# Band gaps of crystals that contain lithium

We calculate the band gaps of 18 crystals that contain lithium with PBEsol, running GPAW, and collect the results in this table. The calculations start from structures already relaxed with LDA. The calculations do not produce the mean atomic mass. We compute it from the formula.

| crystal | band gap (eV) | mean atomic mass (u) |
|---|---|---|
| LiAgAu2 (I-4m2) | 0.000 | 127.2 |
| Li3ZnPt3Sn (Pmm2) | 0.000 | 98.8 |
| Li6Zn2Pt6GeSn (Fmm2) | 0.000 | 95.9 |
| Li3ZnPt3Ge (Pmm2) | 0.000 | 93.0 |
| SrLiSb (Pnma) | 0.539 | 72.1 |
| LiLaGa3 (I-4m2) | 0.000 | 71.0 |
| LiZnSb (P6_3mc) | 0.493 | 64.7 |
| LiFeTeS (P3m1) | 0.000 | 55.6 |
| NaLiTa2O6 (Cmmm) | 2.331 | 48.8 |
| Li2TaNbO6 (R-3) | 2.896 | 38.4 |
| LiFeS2 (P-3m1) | 0.000 | 31.7 |
| LiNbO3 (R3c) | 3.250 | 29.6 |
| Li5GaTeN2 (P4/mmm) | 0.460 | 28.9 |
| Li5ScTeN2 (P4/mmm) | 0.000 | 26.1 |
| Li2MnO3 (C2/m) | 1.827 | 19.5 |
| Li8SnO6 (P6_3cm) | 2.558 | 18.0 |
| Li8GeO6 (P6_3cm) | 3.860 | 14.9 |
| LiNO3 (R-3c) | 3.199 | 13.8 |

As a rule, though not without exceptions, the mean atomic mass is lower where the band gap is larger. SrLiSb and Li5ScTeN2 run against this tendency: SrLiSb has the larger band gap (0.539 eV against 0.000 eV), yet its mean atomic mass is higher (72.1 u against 26.1 u). One more exception comes from LiZnSb and LiFeS2. Although LiZnSb has the larger band gap, 0.493 eV compared with 0.000 eV, its mean atomic mass of 64.7 u is higher than the 31.7 u of LiFeS2. The mean band gap is 2.846 eV among the 7 crystals that contain oxygen and 0.136 eV among the others. Expect band gaps from PBEsol to be smaller than measured band gaps in most cases.